# The formation energy, density and volume per atom of crystals that contain hafnium

The table below lists the formation energy, density and volume per atom of 10 crystals that contain hafnium, all calculated with PBE in VASP.

| crystal | structure | formation energy (eV/atom) | density (g/cm³) | volume per atom (Å³) |
|---|---|---|---|---|
| HfSi5Ge6 | Cm | 0.163 | 4.508 | 23.17 |
| YZrHfTi | Cm | 0.132 | 7.181 | 23.50 |
| HfSiGe3SnP8 | Pm | 0.067 | 3.841 | 24.42 |
| HfVSe4 | P4/mmm | -0.651 | 6.886 | 21.92 |
| HfSnS4 | P-42_1m | -0.797 | 5.018 | 23.46 |
| Hf2AsC | R-3m | -0.951 | 11.550 | 15.96 |
| Zr3HfN4 | P-3m1 | -1.719 | 8.773 | 12.02 |
| HfTi6N7 | C2/m | -1.731 | 6.727 | 9.94 |
| Hf2SiSnO8 | Pmm2 | -2.663 | 3.313 | 26.39 |
| HfTaO4 | R-3m | -2.867 | 10.967 | 10.69 |

- The two ends of the range in density are marked by Hf2AsC, with 11.550 g/cm³, and by Hf2SiSnO8, with 3.313 g/cm³.
- Sorting the crystals by density reveals a general tendency for the volume per atom to be smaller where the density is higher.
- Comparing Hf2AsC with HfTi6N7 shows a departure from the tendency: Hf2AsC has the higher density (11.550 g/cm³ versus 6.727 g/cm³) but the larger volume per atom (15.96 Å³ versus 9.94 Å³).
- Although the atoms of Hf2AsC take up more room than those of HfTi6N7, Hf2AsC is the denser of the two. This is because its mean atomic mass is higher, 110.98 u compared with 40.27 u, and density is mean atomic mass divided by volume per atom.
- A further exception is found in YZrHfTi and HfSi5Ge6. With 7.181 g/cm³, YZrHfTi has a higher density than HfSi5Ge6, which has 4.508 g/cm³, but the volume per atom of YZrHfTi, 23.50 Å³, is larger than the 23.17 Å³ of HfSi5Ge6.
- Density is the mean atomic mass divided by the volume per atom. For YZrHfTi the volume per atom is larger than for HfSi5Ge6, but the mean atomic mass is larger still in proportion, 101.62 u against 62.89 u. This is why YZrHfTi is the denser crystal.
- Separating the table into the 3 crystals that contain silicon and the rest gives mean values of the density of 3.887 g/cm³ and 8.157 g/cm³ respectively.

Volumes calculated with PBE tend to be slightly larger than measured, so that the densities come out slightly too low. It should be kept in mind that such calculations say nothing about whether each of these crystals can be made. Some are known only on paper.